## Mean nearest-neighbour distance, elastic constant C11 and Debye temperature across crystals of two elements

The table lists mean nearest-neighbour distance, elastic constant C11 and Debye temperature for 16 crystals of two elements, calculated with PBE in CP2K.

| crystal | structure | mean nearest-neighbour distance (Å) | C11 (GPa) | elastic Debye temperature (K) |
|---|---|---|---|---|
| CrSi2 | P6_222 | 2.470 | 399.5 | 802.59 |
| NbN | WC type | 2.236 | 559.2 | 755.93 |
| Ge3N4 | Fd-3m | 1.958 | 330.8 | 751.64 |
| GaN | wurtzite | 1.976 | 319.9 | 607.05 |
| SnO2 | Pa-3 | 2.128 | 286.3 | 530.87 |
| TaP | I4_1md | 2.530 | 355.0 | 432.62 |
| Mg7Nb | Fm-3m | 3.133 | 66.4 | 397.18 |
| LaP | rock salt | 3.032 | 166.5 | 328.75 |
| TaV2 | cubic Laves | 2.665 | 269.4 | 280.08 |
| Pt3Sn | Cu3Au type | 2.880 | 263.6 | 244.04 |
| Pt3Pb | Cu3Au type | 2.934 | 219.5 | 204.53 |
| ScIn3 | Cu3Au type | 3.214 | 86.3 | 204.08 |
| TaHg3 | Cu3Au type | 3.071 | 146.9 | 192.93 |
| InSb | wurtzite | 2.879 | 64.0 | 187.36 |
| HgPt | P4/mmm | 2.920 | 206.7 | 174.31 |
| Bi5Sb3 | R3m | 3.039 | 74.2 | 139.83 |

A higher elastic constant C11 generally goes with a higher Debye temperature in this set. The trend does not hold for HgPt and Mg7Nb. With 206.7 GPa against 66.4 GPa, the elastic constant C11 of HgPt is higher, while its Debye temperature, 174.31 K against 397.18 K, is lower. Averaged over the 3 crystals that contain nitrogen, the elastic constant C11 is 403.3 GPa. For the rest it is 200.3 GPa.